Crystals that contain silicon, calculated formation energy and density of states near the Fermi level

For 12 crystals that contain silicon, formation energy and density of states near the Fermi level were calculated with PBEsol using GPAW 26.7.0. The results are tabulated below.

```
crystal,structure,formation energy (eV/atom),DOS within 0.2 eV of the Fermi level (states/eV per atom)
TiPtIr2Si4,Pm,-0.67,0.427
ZrHfSiC,P4/mmm,-0.43,0.192
ZrTa2SiC4,P3m1,0.02,0.597
SiSnAs2,I-42d,0.10,0.137
CoRuSi2Sb2,R3m,-0.13,0.313
PtIrSiGe,P4mm,-0.44,0.383
ZrMoSiGe,P4/mmm,-0.38,0.703
Ni3PdSi4,Amm2,-0.52,0.275
CaIrSi3,I4mm,-0.67,0.376
VSi2,P6_222,-0.58,0.583
Zr3WSi2Ge2,Pm,-0.61,0.539
ZrMoSi4,F222,-0.56,0.332
```

The 3 crystals that contain iridium have a mean formation energy of -0.59 eV/atom, the others one of -0.34 eV/atom. No clear link between the formation energy and the density of states near the Fermi level appears here.